## Formation energy, lattice parameter a and density across crystals of space group Pm-3m

The table below lists formation energy, lattice parameter a and density for 6 crystals of space group Pm-3m. These are calculated values, obtained with SevenNet-0+D3(BJ) using SevenNet. Unlike the other columns, the mean atomic mass does not depend on the calculations. It is given by the formula.

| crystal | formation energy (eV/atom) | a (Å) | mean atomic mass (u) | density (g/cm³) |
|---|---|---|---|---|
| Ca3PbO | -1.669 | 4.8039 | 69 | 5.14 |
| Ca3SnO | -1.784 | 4.7764 | 51 | 3.88 |
| SrB6 | -0.506 | 4.1681 | 22 | 3.50 |
| Ca3GeO | -1.701 | 4.6798 | 42 | 3.38 |
| Cs3RbH4 | -0.261 | 6.2305 | 61 | 3.35 |
| CsRb3H4 | -0.256 | 6.0881 | 49 | 2.89 |

Of all the entries, CsRb3H4 comes out with the highest formation energy (-0.256 eV/atom) and Ca3SnO with the lowest (-1.784 eV/atom). In most cases, a crystal whose formation energy is higher has a density that is lower. Ca3PbO and Ca3SnO are a case where the trend breaks. Although Ca3PbO has the higher formation energy, at -1.669 eV/atom versus -1.784 eV/atom, its density is higher, at 5.14 g/cm³ versus 3.88 g/cm³. Among the crystals, 3 contain calcium. Their average formation energy is -1.718 eV/atom, against -0.341 eV/atom for the rest of the table. Along Ca3GeO -1.701 eV/atom, Ca3SnO -1.784 eV/atom, Ca3PbO -1.669 eV/atom, where one element goes down the group, the formation energy is not monotonic. Ca3PbO and Ca3GeO have nearly the same formation energy (-1.669 eV/atom and -1.701 eV/atom), but their densities differ clearly, at 5.14 g/cm³ and 3.38 g/cm³.